This page collects calculated elastic constant C12 and Fermi velocity for 10 crystals that contain copper. The calculations used PBEsol as implemented in the unnamed code.

| crystal | C12 (GPa) | mean Fermi velocity (×10⁵ m/s) |
|---|---|---|
| NiCuSn (I4mm) | 130.54 | 7.31 |
| NaCu2 (P6/mmm) | 52.96 | 10.04 |
| CoCu (WC type) | 182.03 | 3.13 |
| TiAlCuPt (F-43m) | 171.89 | 2.64 |
| AlNi2Cu (P4/mmm) | 126.55 | 4.48 |
| YInCu2 (Heusler) | 75.51 | 6.84 |
| AlCuRu (I4mm) | 169.47 | 2.94 |
| Ta2CuW (P4/mmm) | 207.86 | 3.19 |
| CuRu3 (P4/mmm) | 155.54 | 3.96 |
| NbCo2Cu (P4/mmm) | 246.76 | 1.71 |

Sorting by Fermi velocity roughly reverses the order by elastic constant C12: a higher Fermi velocity mostly goes with a lower elastic constant C12. The tendency does not hold for Ta2CuW and TiAlCuPt. With a Fermi velocity of 3.19 ×10⁵ m/s against 2.64 ×10⁵ m/s, Ta2CuW still has an elastic constant C12 of 207.86 GPa, which is higher than the 171.89 GPa of TiAlCuPt. The elastic constant C12 is highest for NbCo2Cu and lowest for NaCu2, with values of 246.76 GPa and 52.96 GPa.